Below are ionisation energy, minimum direct gap and electron affinity of 7 sheets that contain platinum. They come from HSE06 calculations run in VASP. The geometries used here were relaxed with PBEsol first.

| crystal | ionisation energy (eV) | minimum direct gap (eV) | electron affinity (eV) |
|---|---|---|---|
| Hf2PtSnS8 | 6.83 | 2.208 | 5.05 |
| PtSnS4 | 6.75 | 2.696 | 4.58 |
| Pt3SnSe8 | 6.20 | 2.021 | 4.37 |
| PtSnSe2S2 | 6.01 | 1.956 | 4.46 |
| HfPtSe2S2 | 5.92 | 1.669 | 4.73 |
| TiPtSe2S2 | 5.66 | 0.811 | 4.87 |
| ZrPtSe4 | 5.37 | 1.113 | 4.68 |

The minimum direct gap and the ionisation energy tend to rise together. One exception involves PtSnS4 and Hf2PtSnS8. Of the two, PtSnS4 has the larger minimum direct gap, 2.696 eV to 2.208 eV. Its ionisation energy, at 6.75 eV, is lower than the 6.83 eV of Hf2PtSnS8. For the minimum direct gap, TiPtSe2S2 marks the low end of the table and PtSnS4 the high end. The mean minimum direct gap is 2.220 eV among the 4 crystals that contain tin. It is 1.198 eV among the others.